**Calculated density of states near the Fermi level, lattice parameter c and density for crystals of space group P-6 that contain germanium**

I calculated the density of states near the Fermi level, lattice parameter c and density of 6 crystals of space group P-6 that contain germanium with r2SCAN, using the unnamed code, and the table lists the results.

```
crystal      DOS within 0.2 eV of the Fermi level (states/eV per atom)  c (Å)  density (g/cm³)
Pt6SiGe2                                                         0.193   3.58           16.310
Ta3Co3SiGe2                                                      0.640   3.67           12.078
Ti3Co3SiGe2                                                      0.692   3.75            6.891
Ti3Ni3SiGe2                                                      0.564   3.70            6.754
CaCuGeSe3                                                        0.298   3.71            4.871
CaCdGeSe3                                                        0.363   3.76            4.834
```

I find the largest lattice parameter c for CaCdGeSe3 and the smallest for Pt6SiGe2, at 3.76 Å and 3.58 Å respectively. On the whole, the density is lower where the lattice parameter c is larger. The density of Ti3Co3SiGe2 is higher than that of Ti3Ni3SiGe2 (6.891 g/cm³ against 6.754 g/cm³), even though Ti3Co3SiGe2 has the larger lattice parameter c (3.75 Å against 3.70 Å).